Calculated change in volume per atom and distance to the site's neighbours for point defects in crystals that contain niobium

The table lists change in volume per atom and distance to the site's neighbours for 14 point defects in crystals that contain niobium. All values were calculated with PET-MAD-S 1.6 in UPET.

```
crystal,crystal structure,defect,change in volume (%),mean distance to neighbours (Å)
Nb3Sn,Pm-3n,25% Sb,-0.26,2.96
Nb3Ga,Pm-3n,25% Al,0.16,2.91
Nb3Ge,Pm-3n,12.5% Ga,0.10,2.89
NbAl10W,P312,"Ta-doped, cell of 48 atoms",-0.05,2.81
NbSi2,P6_422,"Ta-doped, cell of 27 atoms",-0.17,2.69
TiTa2NbC4,Cmmm,12.5% Ge,7.87,2.43
NbMoCN,P3m1,"P-doped, cell of 32 atoms",3.12,2.37
HfNbC2,P4/mmm,"Zr-doped, cell of 32 atoms",0.34,2.29
NbS,NiAs type,"N-doped, cell of 36 atoms",-1.09,2.28
NbN,WC type,25% Ta,-0.51,2.22
TaNb2N3,P-6m2,"V-doped, +1.5% biaxial strain in the (0001) plane, cell of 24 atoms",-0.70,2.22
Ta3NbSi4C8,P3m1,8.33% Sb,1.69,2.14
LuNbSi2O8,I-4m2,"In-doped, cell of 48 atoms",2.96,1.98
NbWO4,Cmmm,25% N,1.35,1.97
```

No clear link between distance to the site's neighbours and change in volume per atom appears here. Compare the two ends. Nb3Sn with 25% Sb shows the largest distance to the site's neighbours, 2.96 Å. NbWO4 with 25% N shows the smallest distance to the site's neighbours, 1.97 Å.